The table below lists the maximum atomic spin moment and gap between filled and empty levels of 7 point defects in crystals that contain magnesium, calculated with TPSS in VASP. Prior to these calculations, the crystal structures were relaxed with r2SCAN.

\begin{tabular}{lrrrr}
\hline
crystal & crystal structure & defect & max. spin moment of an atom (μB) & gap between filled and empty levels (eV) \\
\hline
CsMgCl3 & P6\_3/mmc & S-doped, cell of 30 atoms & 0.50 & 1.001 \\
Mg2SeS & P3m1 & As-doped, cell of 32 atoms & 0.31 & 0.132 \\
Mg4ZnHgSe2S4 & Cm & Bi-doped, cell of 24 atoms & 0.34 & 0.103 \\
MgZn3O4 & P3m1 & Mn-doped, cell of 32 atoms & 1.03 & 0.000 \\
MgSiAs2 & I-42d & Ge-doped, cell of 32 atoms & 0.28 & 0.291 \\
RbMgBO3 & P6\_3/mmc & Zn-doped, cell of 36 atoms & 0.14 & 0.000 \\
MgSiN2 & Pna2\_1 & Sb-doped, cell of 32 atoms & 0.28 & 0.266 \\
\hline
\end{tabular}

Among these crystals, the maximum atomic spin moment is largest for Mn-doped MgZn3O4 (1.03 μB) and smallest for Zn-doped RbMgBO3 (0.14 μB). The maximum atomic spin moment does not appear to follow the gap between filled and empty levels in any consistent way across this set of crystals.